**Calculated defect formation energy and maximum shift of a host atom of tin interstitials**

Calculations with PET-OMat-S in UPET provided the defect formation energy and maximum shift of a host atom of 8 tin interstitials, which are listed in the table below.

| crystal | crystal structure | defect | defect formation energy (eV) | max. shift of a host atom (Å) |
|---|---|---|---|---|
| Si3GeSnC3 | P3m1 | Sn interstitial, cell of 33 atoms | 4.05 | 3.400 |
| SiGe4Sn3 | P3m1 | Sn interstitial, cell of 33 atoms | 0.97 | 2.001 |
| PdSnS | Pca2_1 | Sn interstitial, cell of 25 atoms | 3.13 | 1.508 |
| HgSnPN | P3m1 | Sn interstitial, cell of 37 atoms | -0.47 | 1.474 |
| GeSn2C | P-4m2 | Sn interstitial, cell of 33 atoms | 2.05 | 1.697 |
| TiSn3S8 | R-3m | Sn interstitial, cell of 25 atoms | -0.60 | 0.275 |
| GeSn | P2_1/m | Sn interstitial, cell of 25 atoms | 1.95 | 1.799 |
| Si3Ge4Sn | I-42m | Sn interstitial, cell of 33 atoms | 3.37 | 2.399 |

With 3.400 Å, the maximum shift of a host atom of the Sn interstitial in Si3GeSnC3 is the largest in the table. That of the Sn interstitial in TiSn3S8, 0.275 Å, is the smallest. For most pairs of crystals, the one with the higher defect formation energy also has the larger maximum shift of a host atom. The comparison of the Sn interstitial in PdSnS with the Sn interstitial in SiGe4Sn3 departs from the trend: the defect formation energy is 3.13 eV for the Sn interstitial in PdSnS and 0.97 eV for the Sn interstitial in SiGe4Sn3, but the maximum shift of a host atom is 1.508 Å and 2.001 Å, so the Sn interstitial in PdSnS has the smaller value. The 3 crystals that contain silicon have a mean maximum shift of a host atom of 2.600 Å, while the others average 1.351 Å.

Only neutral defects are considered, and their energies assume atoms exchanged with the pure elements.